### Films that contain nitrogen: ionisation energy, electron affinity and minimum direct gap

For 14 films that contain nitrogen, the ionisation energy, electron affinity and minimum direct gap below were computed with RPBE using VASP 6.6.1. Structures: relaxed with PBEsol before these calculations.

```
crystal          crystal structure    film  ionisation energy (eV)  electron affinity (eV)  minimum direct gap (eV)
BN(110)                zinc blende   8.9 Å                    6.51                   4.154                    2.768
AlN(10-10)                wurtzite   8.1 Å                    5.50                   2.893                    2.676
Si3N4(0001)                 P6_3/m   5.8 Å                    6.06                   3.745                    2.319
Ge2N2O(110)                 Cmc2_1  19.7 Å                    6.46                   4.311                    2.252
BaSiN2(001)                   Cmce  11.3 Å                    3.11                   1.191                    2.027
ScAlGaN3(010)                 Imm2   4.3 Å                    4.21                   2.256                    2.015
Ta3N5(001)                    Cmcm  10.2 Å                    4.53                   3.281                    1.430
ScAlN2(001)               I4_1/amd   8.4 Å                    3.62                   2.258                    1.365
InAlN2(010)                 Pmc2_1  17.3 Å                    4.98                   3.907                    1.244
Sc3In2N5(010)                 Immm   9.1 Å                    3.85                   2.822                    1.027
AlIn2P2N(11-20)               P3m1   7.7 Å                    5.24                   4.235                    1.022
AlGaAsN(11-20)                P3m1   7.1 Å                    4.89                   4.269                    0.618
InN(11-20)                wurtzite   5.3 Å                    5.03                   4.567                    0.465
Lu3InN4(010)                  C2/m   8.3 Å                    3.25                   2.886                    0.424
```

Broadly, electron affinity and ionisation energy rise together, so a larger electron affinity usually means a higher ionisation energy. The trend fails for AlGaAsN(11-20) against AlN(10-10). With the larger electron affinity (4.269 eV against 2.893 eV), AlGaAsN(11-20) has the lower ionisation energy (4.89 eV against 5.50 eV). Mean ionisation energy: 3.89 eV for the 3 crystals that contain scandium, 5.05 eV for the rest.